Table of mean nearest-neighbour distance, elastic constant C12 and density for crystals of two elements

Listed here are 9 crystals of two elements together with their mean nearest-neighbour distance, elastic constant C12 and density, which were obtained from GAM calculations in VASP.

```
crystal,structure,mean nearest-neighbour distance (Å),C12 (GPa),density (g/cm³)
CO2,I-42d,1.39,-20,3.16
GeO2,I-42d,1.75,-4,3.47
SnO2,I-42d,1.96,3,3.57
TiP,rock salt,2.45,33,4.47
PdSi2,fluorite,2.47,164,5.81
GaP,rock salt,2.58,46,4.90
ScP,rock salt,2.64,37,3.41
VIr,P4/mmm,2.66,61,14.64
HfIr,P4/mmm,2.84,114,17.62
```

There is a general tendency for the elastic constant C12 to be higher where the density is higher. Compared with ScP, SnO2 has a higher density (3.57 g/cm³ vs. 3.41 g/cm³) and still a lower elastic constant C12 (3 GPa vs. 37 GPa), contrary to the trend. On average, crystals that contain oxygen (3 of them) show an elastic constant C12 of -7 GPa, and the others one of 76 GPa. Across the table, the elastic constant C12 ranges from -20 GPa for CO2 to 164 GPa for PdSi2.